For 8 crystals with the Heusler structure, the maximum zone-centre phonon frequency without LO shift, lattice parameter a, formation energy and minimum optical phonon frequency were calculated with r2SCAN using the unnamed code, and the results are collected in the table below.

```
crystal  max. phonon at Γ, no LO shift (cm⁻¹)  a (Å)  formation energy (eV/atom)  min. optical phonon at Γ (cm⁻¹)
LiIn2Sn                                 150.0   7.35                      -0.049                            69.83
LiSc2Ru                                 391.8   6.52                      -0.365                           154.92
Ta2ZnMo                                 212.7   6.40                       0.013                           122.22
Al2CuAg                                 239.8   6.17                       0.011                            99.68
TaCu2W                                  178.5   6.11                       0.427                           111.25
TiZnIr2                                 252.8   6.08                      -0.800                           170.15
Al2CoAu                                 299.2   6.02                      -0.259                           110.92
Al2CuRh                                 314.6   5.95                      -0.673                           139.62
```

Sorting the table by formation energy shows the maximum zone-centre phonon frequency without LO shift generally decreasing, with some exceptions. Compare LiSc2Ru with TiZnIr2: the former has the higher formation energy, at -0.365 eV/atom against -0.800 eV/atom, but its maximum zone-centre phonon frequency without LO shift of 391.8 cm⁻¹ is higher than the 252.8 cm⁻¹ of TiZnIr2.

Another such case is Ta2ZnMo. Its formation energy is higher than that of LiIn2Sn (0.013 eV/atom and -0.049 eV/atom respectively), yet its maximum zone-centre phonon frequency without LO shift is higher (212.7 cm⁻¹ as opposed to 150.0 cm⁻¹). In terms of formation energy, the extremes are TaCu2W (0.427 eV/atom) and TiZnIr2 (-0.800 eV/atom).